## Density of states near the Fermi level and Fermi velocity across crystals that contain gallium

Below are calculated values of the density of states near the Fermi level and Fermi velocity for 7 crystals that contain gallium. The method throughout was vdW-DF-C09, run in SIESTA. The crystal structures had been relaxed beforehand with PBEsol. No calculation was needed for the mean atomic mass, which is fixed by the formula.

| crystal | structure | DOS within 0.2 eV of the Fermi level (states/eV per atom) | mean Fermi velocity (×10⁵ m/s) | mean atomic mass (u) |
|---|---|---|---|---|
| GaFe3 | Fm-3m | 0.8 | 2.6 | 59.31 |
| LiGaCuAu | F-43m | 0.3 | 11.8 | 84.29 |
| GaRu3 | Fm-3m | 0.9 | 2.3 | 93.23 |
| Mn3Ga | Fm-3m | 1.4 | 1.6 | 58.63 |
| Ga3Co | P4/mmm | 0.5 | 5.9 | 67.03 |
| MnGaNi2 | I4/mmm | 0.5 | 4.3 | 60.51 |
| GaOs3 | Fm-3m | 1.0 | 2.9 | 160.10 |

Taken across the table, the crystals with the higher Fermi velocity mostly show the lower density of states near the Fermi level. It does not hold for GaOs3 against GaFe3: Fermi velocity 2.9 ×10⁵ m/s against 2.6 ×10⁵ m/s, but density of states near the Fermi level 1.0 states/eV per atom against 0.8 states/eV per atom, so the density of states near the Fermi level of GaOs3 is higher. Of the crystals listed, Mn3Ga has the highest density of states near the Fermi level, at 1.4 states/eV per atom, whilst LiGaCuAu has the lowest, at 0.3 states/eV per atom.